The lattice parameter a, Poisson's ratio and elastic constant C13 of crystals of space group P-6 that contain germanium

The table below lists the lattice parameter a, Poisson's ratio and elastic constant C13 of 6 crystals of space group P-6 that contain germanium, all calculated with MACE-MPA-0 in MACE.

\begin{tabular}{lrrr}
\hline
crystal & a (Å) & Poisson's ratio & C13 (GPa) \\
\hline
CaHgGeSe3 & 7.18 & 0.43 & 13.2 \\
Pd6SiGe2 & 6.67 & 0.37 & 133.0 \\
Pd6Si2Ge & 6.60 & 0.36 & 142.4 \\
Pd4SiGe & 6.62 & 0.36 & 143.0 \\
Co3Pd3Si2Ge & 6.11 & 0.33 & 146.7 \\
Ti3Co3SiGe2 & 6.15 & 0.32 & 157.2 \\
\hline
\end{tabular}

For the elastic constant C13, the extremes are Ti3Co3SiGe2 (157.2 GPa) and CaHgGeSe3 (13.2 GPa), the former being the highest and the latter the lowest. As a general trend, a crystal with a higher elastic constant C13 tends to have a lower Poisson's ratio.